**Young's modulus and Debye temperature of crystals that contain indium**

Using SevenNet-0 as implemented in SevenNet 0.13.0, we computed the Young's modulus and Debye temperature of 9 crystals that contain indium, and the table shows them side by side. The mean atomic mass is not a calculated result. It follows directly from the chemical formula.

```json
[
  {"crystal": "GaInSb2", "structure": "C2/m", "Young's modulus (GPa)": 35, "mean atomic mass (u)": 107, "elastic Debye temperature (K)": 157},
  {"crystal": "GaInSb2", "structure": "P3m1", "Young's modulus (GPa)": 34, "mean atomic mass (u)": 107, "elastic Debye temperature (K)": 159},
  {"crystal": "AlGa2InSb4", "structure": "Pmm2", "Young's modulus (GPa)": 39, "mean atomic mass (u)": 96, "elastic Debye temperature (K)": 180},
  {"crystal": "In6IrSn2O8", "structure": "Fm-3m", "Young's modulus (GPa)": 56, "mean atomic mass (u)": 73, "elastic Debye temperature (K)": 219},
  {"crystal": "Al3GaIn6P10", "structure": "C2", "Young's modulus (GPa)": 76, "mean atomic mass (u)": 57, "elastic Debye temperature (K)": 312},
  {"crystal": "ScGaIn4N6", "structure": "P3m1", "Young's modulus (GPa)": 129, "mean atomic mass (u)": 55, "elastic Debye temperature (K)": 383},
  {"crystal": "AlInP2", "structure": "P-4m2", "Young's modulus (GPa)": 81, "mean atomic mass (u)": 51, "elastic Debye temperature (K)": 341},
  {"crystal": "AlGa3InP5", "structure": "Imm2", "Young's modulus (GPa)": 77, "mean atomic mass (u)": 51, "elastic Debye temperature (K)": 329},
  {"crystal": "YScAlInN4", "structure": "Cm", "Young's modulus (GPa)": 232, "mean atomic mass (u)": 41, "elastic Debye temperature (K)": 575}
]
```

Of all the crystals listed, YScAlInN4 has the highest Young's modulus (232 GPa) and GaInSb2 (P3m1) the lowest Young's modulus (34 GPa). Crystals with a higher Debye temperature tend to have a higher Young's modulus as well. The rule does not hold for every pair. GaInSb2 (P3m1) has a higher Debye temperature than GaInSb2 (C2/m) (159 K against 157 K), yet a lower Young's modulus (34 GPa against 35 GPa). Splitting the table helps: the 3 entries that contain antimony average 36 GPa in Young's modulus, the remaining ones 108 GPa.